Calculated bulk modulus, elastic constant C11, elastic constant C13 and lattice parameter a for crystals of space group P3m1 that contain sulfur

The table gives bulk modulus, elastic constant C11, elastic constant C13 and lattice parameter a of 19 crystals of space group P3m1 that contain sulfur. These are calculated values, obtained with SevenNet-0+D3(BJ) in SevenNet.

<table>
<tr><th>crystal</th><th>bulk modulus (GPa)</th><th>C11 (GPa)</th><th>C13 (GPa)</th><th>a (Å)</th></tr>
<tr><td>Al4TeSeS2</td><td>26</td><td>51.3</td><td>12</td><td>3.694</td></tr>
<tr><td>Ga8Se7S</td><td>26</td><td>73.2</td><td>7</td><td>3.750</td></tr>
<tr><td>Ga8Se5S3</td><td>27</td><td>73.4</td><td>7</td><td>3.701</td></tr>
<tr><td>Ga3InS4</td><td>31</td><td>79.9</td><td>8</td><td>3.663</td></tr>
<tr><td>Al4TeSe2S</td><td>31</td><td>67.8</td><td>14</td><td>3.754</td></tr>
<tr><td>Ga6In2Se5S3</td><td>31</td><td>77.9</td><td>11</td><td>3.775</td></tr>
<tr><td>Ga2In2Se3S</td><td>32</td><td>70.2</td><td>13</td><td>3.858</td></tr>
<tr><td>Ga7InSe7S</td><td>32</td><td>80.9</td><td>11</td><td>3.783</td></tr>
<tr><td>HfSn3SeS7</td><td>33</td><td>112.3</td><td>13</td><td>3.672</td></tr>
<tr><td>Ga7InS8</td><td>33</td><td>83.0</td><td>9</td><td>3.624</td></tr>
<tr><td>GaTlSeS</td><td>37</td><td>66.9</td><td>21</td><td>3.864</td></tr>
<tr><td>Sn3Se5S</td><td>40</td><td>87.8</td><td>24</td><td>3.819</td></tr>
<tr><td>ZrSeS</td><td>41</td><td>107.4</td><td>16</td><td>3.681</td></tr>
<tr><td>CdHgTeS</td><td>43</td><td>52.0</td><td>36</td><td>4.405</td></tr>
<tr><td>HfSeS</td><td>45</td><td>115.6</td><td>17</td><td>3.653</td></tr>
<tr><td>Cd4TeSeS2</td><td>50</td><td>64.0</td><td>39</td><td>4.295</td></tr>
<tr><td>MgZnCd2S4</td><td>61</td><td>84.4</td><td>44</td><td>4.005</td></tr>
<tr><td>Mg2ZnCdS4</td><td>62</td><td>89.2</td><td>44</td><td>3.978</td></tr>
<tr><td>Zn4TeSeS2</td><td>66</td><td>93.0</td><td>45</td><td>3.972</td></tr>
</table>

The trend is positive. Crystals whose lattice parameter a is larger usually show a higher elastic constant C13. Compare Ga6In2Se5S3 and HfSeS. Lattice parameter a: 3.775 Å and 3.653 Å. Elastic constant C13: 11 GPa and 17 GPa. So Ga6In2Se5S3 has the larger lattice parameter a but the lower elastic constant C13. The lattice parameter a ranges from 3.624 Å for Ga7InS8 to 4.405 Å for CdHgTeS.